We computed the volume per atom, density and formation energy of 7 crystals of space group Cmmm with MACE-MPA-0+D3(BJ) in MACE. The values are listed below. No calculation is needed for the mean atomic mass, which follows from the formula.

```
crystal     volume per atom (Å³)  density (g/cm³)  formation energy (eV/atom)  mean atomic mass (u)
Sr3ZrTi2O9                12.857             5.11                     -3.3885                  39.6
ZrHfO4                    12.860             7.18                     -3.6409                  55.6
TaBiO4                    14.335             8.76                     -2.3198                  75.7
Sr3Hf2SnO9                13.812             7.07                     -3.2386                  58.8
HfSiO4                    10.035             7.46                     -3.1897                  45.1
Ti2SnPb3O9                12.784             8.49                     -2.2028                  65.3
ZrTi3O8                   11.124             4.51                     -3.2683                  30.2
```

Looking down the table, one sees that the density mostly follows the formation energy: crystals with a higher formation energy usually have a higher density. A comparison of ZrTi3O8 with ZrHfO4 runs against this tendency: ZrTi3O8 has a higher formation energy (-3.2683 eV/atom against -3.6409 eV/atom), and yet its density, 4.51 g/cm³, is lower than the 7.18 g/cm³ of ZrHfO4.